Results for point defects in crystals that contain nitrogen: distance to the site's neighbours and maximum gap near the Fermi level

The table lists the calculated distance to the site's neighbours and maximum gap near the Fermi level of 11 point defects in crystals that contain nitrogen. All values were obtained with PBEsol in VASP.

| crystal | crystal structure | defect | mean distance to neighbours (Å) | max. gap near the Fermi level (eV) |
|---|---|---|---|---|
| Al5Ga3N8 | P3m1 | 4.17% C | 1.9604 | 2.5 |
| Sc2AlN3 | Immm | Ca-doped, cell of 30 atoms | 2.3139 | 0.6 |
| Al2B3N5 | Cm | Zn-doped, cell of 30 atoms | 1.9363 | 2.7 |
| Si5GeN8 | Pm | Ga-doped, cell of 28 atoms | 1.8674 | 3.7 |
| YScInN3 | I4mm | 6.67% O | 2.3864 | 0.7 |
| ScAl2N3 | Immm | Sn-doped, cell of 30 atoms | 2.1679 | 1.5 |
| SiGe5N8 | Pm | 20% Al | 1.8559 | 2.6 |
| Zr3Ge3N8 | R-3m | 8.33% Nb | 1.9628 | 1.1 |
| Sc5AlN6 | P2/m | Cd-doped, cell of 24 atoms | 2.3617 | 0.5 |
| BN | wurtzite | 6.25% C | 1.5786 | 4.5 |
| GaAlN2 | P3m1 | Sn-doped, cell of 36 atoms | 2.1259 | 2.3 |

The maximum gap near the Fermi level ranges from 0.5 eV for Cd-doped Sc5AlN6 to 4.5 eV for BN with 6.25% C. The distances to the site's neighbours and maximum gaps near the Fermi level in the table are broadly anticorrelated: crystals with a larger distance to the site's neighbours mostly show a smaller maximum gap near the Fermi level. One deviation from the trend is found when Zn-doped Al2B3N5 is compared with SiGe5N8 with 20% Al: with a larger distance to the site's neighbours (1.9363 Å against 1.8559 Å), Zn-doped Al2B3N5 nevertheless has a maximum gap near the Fermi level that is larger (2.7 eV against 2.6 eV). A mean maximum gap near the Fermi level of 0.8 eV is obtained for the 4 crystals that contain scandium, compared with 2.8 eV for the rest.